With PET-OMat-S in UPET, the formation energy, bulk modulus, Young's modulus and volume per atom were calculated for 10 crystals that contain indium. The results are listed in the table.

```
crystal	structure	formation energy (eV/atom)	bulk modulus (GPa)	Young's modulus (GPa)	volume per atom (Å³)
Y2Al4GaInN8	C2/m	-0.88	187.8	273.51	10.8
InSiCN	P3m1	-0.06	156.6	260.15	12.9
Al2GaIn2N5	C2	-0.64	153.8	219.42	12.8
In2Pd9Sn	P-3m1	-0.47	140.9	110.67	16.5
ScInPN	P3m1	-0.67	87.6	79.44	19.8
InAu2Pd	P4/mmm	-0.29	122.9	72.49	18.0
Al2InSbAs2	Imm2	-0.28	54.3	72.43	27.5
AlInB2Sb4	Cm	0.37	54.0	72.39	25.3
MnInNiAu	P-43m	-0.05	107.8	50.04	16.2
Na2In3SnPb2	Pmmm	-0.11	32.0	36.12	27.7
```

At the top of the range in bulk modulus stands Y2Al4GaInN8, with 187.8 GPa. At the bottom stands Na2In3SnPb2, with 32.0 GPa. In most cases, a higher bulk modulus goes with a smaller volume per atom. Exceptions may occur. One exception is InSiCN compared with Al2GaIn2N5: InSiCN has the higher bulk modulus of the two (156.6 GPa against 153.8 GPa), yet its volume per atom is larger (12.9 Å³ against 12.8 Å³).